The following table reports calculated values of the density and volume per atom for 9 crystals that contain sulfur, obtained at the PBE level in the unnamed plane-wave code. The column of mean atomic masses derives from the formulas and not from the calculations.

| crystal | density (g/cm³) | mean atomic mass (u) | volume per atom (Å³) |
|---|---|---|---|
| Li2S (antifluorite) | 1.643 | 15 | 15.5 |
| WS (Cmcm) | 9.053 | 108 | 19.8 |
| ZnS (Cm) | 4.010 | 49 | 20.2 |
| MgCd5S6 (P-3m1) | 5.305 | 65 | 20.3 |
| PtSO (P3m1) | 8.369 | 81 | 16.1 |
| Mg2S (I4/mcm) | 2.213 | 27 | 20.2 |
| HfWS4 (P6/mmm) | 5.306 | 82 | 25.6 |
| BiS7 (P-3m1) | 3.491 | 54 | 25.8 |
| ScS4 (P4/mcc) | 2.818 | 35 | 20.4 |

No consistent connection between the mean atomic mass and the volume per atom emerges from these data. Although the mean atomic masses of PtSO (81 u) and HfWS4 (82 u) are almost equal, their volumes per atom differ markedly, at 16.1 Å³ and 25.6 Å³.

Volumes calculated with PBE are usually slightly larger than measured, so the resulting densities tend to be slightly too low.